The table below lists the surface energy and mean nearest-neighbour distance of 15 films that contain silicon, calculated with SevenNet-l3i5 in SevenNet.

```
crystal         crystal structure    film  surface energy (J/m²)  mean nearest-neighbour distance (Å)
Ta3Si2Ge4(001)               C222  13.3 Å                   1.34                               2.6319
TiNbSi2(010)                 Immm   9.1 Å                   1.19                               2.6261
SrAuSi3(100)                 I4mm   8.9 Å                   0.49                               2.6222
HfSi(100)                    Pnma  13.7 Å                   2.25                               2.5803
ZrPtSi(010)                  Pnma   5.9 Å                   1.78                               2.5398
HfTiSi2(100)               Pmn2_1   7.4 Å                   1.86                               2.5237
WSiGe(100)                   I4mm   4.9 Å                   2.08                               2.5116
VWSi4(110)                   C2/m   5.9 Å                   1.82                               2.4933
RuSi(001)                   P2_13   7.0 Å                   1.80                               2.4298
ZrNiSi2(100)               Pmn2_1   7.7 Å                   1.32                               2.4276
NiSi2(100)                 I4/mcm   8.2 Å                   1.09                               2.3548
NiPtSi2(010)               Pmc2_1  11.5 Å                   1.82                               2.3069
CoSi2(110)               fluorite   9.4 Å                   1.59                               2.3060
NiSi(001)                    Pnma  11.0 Å                   1.69                               2.2878
SiGeN2O(100)                 P2_1  19.2 Å                   1.66                               1.6977
```

Within this set, the mean nearest-neighbour distance does not follow the surface energy in any clear way. Of all entries, Ta3Si2Ge4(001) has the largest mean nearest-neighbour distance (2.6319 Å) and SiGeN2O(100) the smallest (1.6977 Å). Compare NiSi(001) and SiGeN2O(100). Their surface energies are close (1.69 J/m² and 1.66 J/m²), while their mean nearest-neighbour distances are not (2.2878 Å and 1.6977 Å).